### Computed bulk modulus, volume per atom, elastic constant C44 and elastic constant C11 of crystals of three elements

Using UPET with PET-OMat-S, we computed the bulk modulus, volume per atom, elastic constant C44 and elastic constant C11 of 7 crystals of three elements. The results are listed in the table.

| crystal | bulk modulus (GPa) | volume per atom (Å³) | C44 (GPa) | C11 (GPa) |
|---|---|---|---|---|
| Mn3FeNi4 (P4/mmm) | 145.2 | 12.004 | 101 | 213.0 |
| VGaC2 (P3m1) | 155.6 | 12.221 | 40 | 255.7 |
| Mn2ZnNi (P4/mmm) | 135.6 | 13.060 | 100 | 160.2 |
| TaRhRu2 (P4/mmm) | 255.6 | 14.767 | 169 | 358.6 |
| Ni2HgPb (P-6m2) | 93.3 | 18.370 | 27 | 152.6 |
| Zr2ZnPd (P4/mmm) | 114.6 | 18.708 | 42 | 133.8 |
| BaTiGa4 (P6/mmm) | 53.0 | 22.192 | 38 | 82.3 |

I found that a higher elastic constant C11 usually went together with a smaller volume per atom. An exception to this was TaRhRu2: its elastic constant C11 (358.6 GPa) was higher than that of Mn3FeNi4 (213.0 GPa), but its volume per atom (14.767 Å³) was larger than that of Mn3FeNi4 (12.004 Å³). The volume per atom ranged from 12.004 Å³ for Mn3FeNi4 to 22.192 Å³ for BaTiGa4.